A table of density, longitudinal speed of sound, elastic constant C12 and elastic constant C44 for crystals of three elements

We calculated the density, longitudinal speed of sound, elastic constant C12 and elastic constant C44 of 8 crystals of three elements with MACE-MPA-0+D3(BJ). The calculations used MACE 0.3.16. The table gives the results.

| crystal | density (g/cm³) | longitudinal speed of sound (km/s) | C12 (GPa) | C44 (GPa) |
|---|---|---|---|---|
| SiGe5N8 (R-3m) | 6.17 | 8.5 | 99.6 | 155 |
| AlInO3 (R-3) | 5.94 | 7.3 | 145.4 | 85 |
| ScInO3 (R-3c) | 5.53 | 6.1 | 190.4 | 63 |
| ZrGeO4 (I-4m2) | 4.94 | 7.0 | 111.5 | 45 |
| Al2PN (P3m1) | 2.77 | 8.1 | 86.0 | 39 |
| AlInSe3 (R32) | 5.53 | 4.2 | 64.8 | 17 |
| Rb2MnF6 (Fm-3m) | 3.52 | 3.1 | 12.5 | 12 |
| Na3SbS4 (I-43m) | 2.98 | 3.7 | 18.5 | 6 |

Crystals with a higher elastic constant C44 tend to have a higher longitudinal speed of sound. ScInO3 and Al2PN go against this trend. The elastic constant C44 of ScInO3 is higher (63 GPa against 39 GPa). Yet its longitudinal speed of sound is lower: 6.1 km/s against 8.1 km/s. The longitudinal speed of sound is highest for SiGe5N8, at 8.5 km/s, and lowest for Rb2MnF6, at 3.1 km/s.